Table of Fermi velocity and lattice parameter a for crystals with the zinc-blende structure

The table below gives the Fermi velocity and lattice parameter a for 7 crystals with the zinc-blende structure, all of them calculated with PBE in Quantum ESPRESSO.

```
crystal  mean Fermi velocity (×10⁵ m/s)  a (Å)
VSi                                1.65   5.54
TiAs                               2.66   5.76
CrSe                               4.20   5.81
CoGe                               4.83   5.26
NiGe                               7.63   5.33
PdGe                               8.80   5.64
PtGe                               9.16   5.62
```

Knowing the Fermi velocity of a crystal here gives no clear indication of its lattice parameter a. The series NiGe 5.33 Å, PdGe 5.64 Å, PtGe 5.62 Å differs only in one element, taken down a group, but the lattice parameter a shows no steady trend along it. I find a mean lattice parameter a of 5.46 Å for the 4 crystals that contain germanium, and of 5.70 Å for the rest.